Using VASP 6.6.1 and PBE, we determined the volume per atom, elastic constant C44 and minimum optical phonon frequency of 12 crystals of three elements. The table summarizes these results.

| crystal | volume per atom (Å³) | C44 (GPa) | min. optical phonon at Γ (cm⁻¹) |
|---|---|---|---|
| BPO4 (I-4) | 11.0 | 63.97 | 217 |
| HfTiN2 (P4/mmm) | 10.8 | 137.53 | 200 |
| Ni2CuSn (F-43m) | 13.5 | 82.81 | 148 |
| LiBeAs (P4/nmm) | 14.5 | 35.19 | 109 |
| SrZnSi3 (I4mm) | 19.6 | 50.61 | 106 |
| TaSi3C4 (P3m1) | 11.5 | 70.60 | 87 |
| Li6CdCl8 (Fm-3m) | 19.1 | 20.09 | 76 |
| ZrSnTe (P4/nmm) | 24.7 | 52.04 | 76 |
| AlGa4Sb5 (I-4m2) | 30.1 | 35.67 | 39 |
| Zn3CdSe4 (P3m1) | 25.1 | 18.97 | 33 |
| Rb2PtSi2 (P-3m1) | 41.9 | 0.68 | 13 |
| ScBN2 (P4/mmm) | 9.4 | 109.82 | -743 |

The elastic constant C44 ranged from 0.68 GPa for Rb2PtSi2 to 137.53 GPa for HfTiN2. A larger volume per atom was, as a rule, accompanied by a lower elastic constant C44. The comparison of ZrSnTe with LiBeAs ran counter to this: a volume per atom of 24.7 Å³ against 14.5 Å³ came with an elastic constant C44 of 52.04 GPa against 35.19 GPa, so the elastic constant C44 of ZrSnTe was higher. A close match in volume per atom between BPO4 (11.0 Å³) and HfTiN2 (10.8 Å³) was not reflected in the elastic constant C44, which was 63.97 GPa and 137.53 GPa, respectively.

The table reported imaginary phonon frequencies as negative numbers. Any such entry meant that the structure was not stable in the given form.